The table below lists the Young's modulus, electron mean free path at 300 K, maximum zone-centre phonon frequency without LO shift and elastic constant C12 of 7 crystals of space group P4/mmm that contain aluminium, all calculated with PBEsol in the unnamed plane-wave code.

```
crystal   Young's modulus (GPa)  electron mean free path at 300 K (nm)  max. phonon at Γ, no LO shift (cm⁻¹)  C12 (GPa)
Al4Ni5Cu                    161                                   17.1                                 369.1     177.84
TiAl5Ir                     173                                    7.2                                 367.8      52.56
AlNiCu2                     176                                   12.9                                 321.3     162.31
Ti2TaAl5                    203                                    8.8                                 335.9     112.79
AlNi5As                     232                                   28.9                                 339.3     139.24
AlNi2Cu                     236                                   21.7                                 331.0     126.55
Al3AuRu2                    253                                   27.2                                 419.1     137.73
```

The maximum zone-centre phonon frequency without LO shift spans from 321.3 cm⁻¹ for AlNiCu2 to 419.1 cm⁻¹ for Al3AuRu2. The electron mean free path at 300 K does not follow the maximum zone-centre phonon frequency without LO shift in any obvious direction for this set.